Mean nearest-neighbour distance and density of states near the Fermi level in elemental crystals

Calculated with rev-vdW-DF2 in Quantum ESPRESSO 7.5: mean nearest-neighbour distance and density of states near the Fermi level of 8 elemental crystals.

| crystal | structure | mean nearest-neighbour distance (Å) | DOS within 0.2 eV of the Fermi level (states/eV per atom) |
|---|---|---|---|
| P | R-3m | 2.32 | 0.145 |
| Ag | fcc | 2.90 | 0.268 |
| Cu | fcc | 2.53 | 0.297 |
| Cd | I4/mmm | 2.93 | 0.312 |
| Br | I4/mmm | 2.86 | 0.451 |
| Sn | I4/mmm | 3.34 | 0.537 |
| P | I4/mmm | 2.39 | 0.607 |
| Pd | hcp | 2.75 | 2.438 |

In this table, mean nearest-neighbour distance and density of states near the Fermi level show no clear relation. Sn has the largest mean nearest-neighbour distance in the table, 3.34 Å. P (R-3m) has the smallest, 2.32 Å.